Lattice parameter a and density of crystals of space group P6_3/mmc that contain tellurium

For 7 crystals of space group P6_3/mmc that contain tellurium, the lattice parameter a and density were calculated at the PBE+D3(BJ) level using GPAW 26.7.0. The results are collected in the following table. The mean atomic mass follows from the formula alone and is not computed.

```
crystal  a (Å)  mean atomic mass (u)  density (g/cm³)
GaTe      4.07                    99             5.48
InTe      4.30                   121             5.75
ZrTe2     3.85                   115             6.56
VSbTe4    3.73                   114             7.04
NiTe2     3.65                   105             7.78
NbTe2     3.63                   116             7.80
TaTe2     3.64                   145             9.63
```

A larger lattice parameter a mostly goes with a lower density in this table. The trend does not hold for every pair. InTe has the larger lattice parameter a (4.30 Å against 4.07 Å), yet its density is higher than that of GaTe (5.75 g/cm³ against 5.48 g/cm³).

With lattice parameter a values of 3.63 Å and 3.64 Å, NbTe2 and TaTe2 are almost equal in this respect. Their densities, 7.80 g/cm³ and 9.63 g/cm³, differ clearly. Of all entries, InTe has the largest lattice parameter a (4.30 Å) and NbTe2 the smallest (3.63 Å).